The table lists the band gap and electron affinity of 6 films that contain lead, as calculated with HSEsol in VASP. Relaxation of the crystal structures was carried out earlier with r2SCAN.

| crystal | crystal structure | film | band gap (eV) | electron affinity (eV) |
|---|---|---|---|---|
| LiGaPb2O6(10-10) | P-31m | 18.7 Å | 1.07 | 6.38 |
| Pb2TeS(11-20) | R-3m | 8.9 Å | 1.68 | 3.44 |
| Pb5Se2S3(010) | Immm | 12.2 Å | 1.74 | 3.19 |
| Cd2Pb3Se5(010) | C2/m | 12.0 Å | 1.64 | 3.53 |
| PbO2(110) | rutile | 10.6 Å | 0.65 | 7.45 |
| RbPb2AsBr2(11-20) | P-6m2 | 8.6 Å | 1.22 | 3.24 |

Where the band gap is larger, the electron affinity is mostly smaller. Against the trend, a larger band gap is found for Pb2TeS(11-20) than for RbPb2AsBr2(11-20) (1.68 eV and 1.22 eV), whereas the electron affinity of Pb2TeS(11-20) is larger: 3.44 eV, compared with 3.24 eV. Of all entries, Pb5Se2S3(010) has the largest band gap, at 1.74 eV, while PbO2(110) has the smallest, at 0.65 eV.